For 8 point defects in crystals that contain nickel, the maximum atomic spin moment and density of states near the Fermi level were calculated with AM05 using VASP, and the results are given below. The crystal structures used here had been relaxed beforehand with PBE.

```
crystal      crystal structure                                                              defect  max. spin moment of an atom (μB)  DOS within 0.4 eV of the Fermi level (states/eV per atom)
Fe2Ni2PdPt3               Cmmm                                                            16.7% Au                               3.2                                                        1.0
Fe2CoNi3Pt2               C2/m                                                              25% Zn                               2.9                                                        1.0
Fe3CoNiPd                 Amm2                                                              25% Pt                               2.8                                                        1.0
CoNiCu2                     Cm                                                              25% Pt                               1.7                                                        1.0
Fe2Ni2CuAu                  Pm                                                              25% Zn                               2.6                                                        0.9
CoNiGe2                 Pmc2_1                       25% Fe, +2% biaxial strain in the (100) plane                               1.0                                                        0.5
NiRu3                    P-6m2  Fe-doped, +1% biaxial strain in the (0001) plane, cell of 36 atoms                               2.6                                                        1.1
Co2NiRh                   Pmm2                                                              25% Ru                               1.7                                                        1.4
```

Among the listed crystals, the density of states near the Fermi level of Co2NiRh with 25% Ru is highest and that of CoNiGe2 with 25% Fe is lowest, with 1.4 states/eV per atom and 0.5 states/eV per atom respectively. When the crystals are ordered by maximum atomic spin moment, the values of the density of states near the Fermi level show no clear trend.